Computed formation energy and lattice parameter a of crystals of space group P312

For 15 crystals of space group P312, the formation energy and lattice parameter a were calculated with PET-OMat-S in UPET. The results are given below.

| crystal | formation energy (eV/atom) | a (Å) |
|---|---|---|
| Al10NiW | -0.1061 | 4.880 |
| TaAl10Fe | -0.1268 | 4.890 |
| TaCrAl10 | -0.1286 | 4.916 |
| TaAl10W | -0.1630 | 4.938 |
| TiAl10W | -0.1775 | 4.934 |
| TiTaAl10 | -0.1816 | 4.983 |
| Al10WMo | -0.1930 | 4.891 |
| TiNbAl10 | -0.2054 | 4.981 |
| Li2FeP2Te6 | -0.2076 | 6.832 |
| Ta4CN | -0.8008 | 5.362 |
| VMoN2 | -0.8024 | 4.857 |
| Zr4Al2CN | -0.9323 | 5.704 |
| TiMoN2 | -1.0093 | 4.957 |
| ZnSnPbCl6 | -1.1940 | 6.942 |
| CaSnPbCl6 | -1.6856 | 7.203 |

Ranked by lattice parameter a, the crystals largely fall in the reverse order in formation energy, but the match is not exact. One exception is TaAl10W compared with VMoN2. Its lattice parameter a of 4.938 Å exceeds the 4.857 Å of VMoN2, while its formation energy of -0.1630 eV/atom is higher than the -0.8024 eV/atom of VMoN2. The lattice parameter a is almost equal for TaAl10Fe and VMoN2, at 4.890 Å and 4.857 Å. Their formation energy differs clearly, with -0.1268 eV/atom against -0.8024 eV/atom. Across the table, Al10NiW is at the top end of the formation energy range with -0.1061 eV/atom, and CaSnPbCl6 is at the bottom end with -1.6856 eV/atom. Crystals that contain aluminium, 9 in total, average -0.2460 eV/atom in formation energy, compared with -0.9499 eV/atom for the remaining ones.